### Computed distance to the site's neighbours and substitution energy of point defects in crystals that contain magnesium

I computed distance to the site's neighbours and substitution energy for 18 point defects in crystals that contain magnesium with PET-OMat-S, using UPET. The results are in the table.

| crystal | crystal structure | defect | mean distance to neighbours (Å) | substitution energy (eV) |
|---|---|---|---|---|
| Mg4SiGeO8 | P3m1 | Sn-doped, cell of 28 atoms | 2.43 | 3.693 |
| MgZnO2 | P4/mmm | Al-doped, cell of 32 atoms | 2.01 | 1.223 |
| MgTiNi2Sb2 | I-42d | Cu-doped, cell of 24 atoms | 2.64 | 0.991 |
| MgHgS2 | R3m | As-doped, cell of 28 atoms | 2.58 | 2.483 |
| BaMg2 | P6_3/mmc | Ca-doped, cell of 36 atoms | 3.84 | 0.027 |
| Mg2SiSnO6 | R3 | B-doped, cell of 40 atoms | 2.21 | 3.455 |
| Li3Mg3Ag2 | Amm2 | Cd-doped, cell of 32 atoms | 2.99 | −0.188 |
| Mg2SeS | P-4m2 | P-doped, cell of 32 atoms | 2.45 | 2.544 |
| MgGeAs2 | I-42d | Co-doped, cell of 40 atoms | 2.29 | 1.424 |
| MgMn | CsCl type | Cu-doped, cell of 32 atoms | 2.76 | −0.547 |
| Mg2InSbN4 | Pmn2_1 | Ge-doped, cell of 32 atoms | 1.91 | −0.266 |
| MgZnAl4O8 | Cm | In-doped, cell of 28 atoms | 2.20 | 3.115 |
| Mg2CuAgAs2 | P-4m2 | Ge-doped, cell of 24 atoms | 2.75 | 0.552 |
| MgZn2O3 | P3m1 | Ga-doped, cell of 36 atoms | 1.92 | −0.088 |
| Mg2InAgTe4 | I-42m | Ga-doped, cell of 32 atoms | 2.69 | 0.092 |
| MgZnAl4S8 | F-43m | Ni-doped, cell of 28 atoms | 2.39 | 2.581 |
| MgTi2CdO6 | R3 | Ta-doped, cell of 40 atoms | 2.02 | 0.337 |
| Mg3TeS2 | P3m1 | Al-doped, cell of 24 atoms | 2.55 | 1.337 |

In this table the distance to the site's neighbours does not follow the substitution energy in any clear way. The distance to the site's neighbours is largest for Ca-doped BaMg2, with 3.84 Å, and smallest for Ge-doped Mg2InSbN4, with 1.91 Å. All defects here are neutral. Their energies refer to exchange of atoms with the pure elements.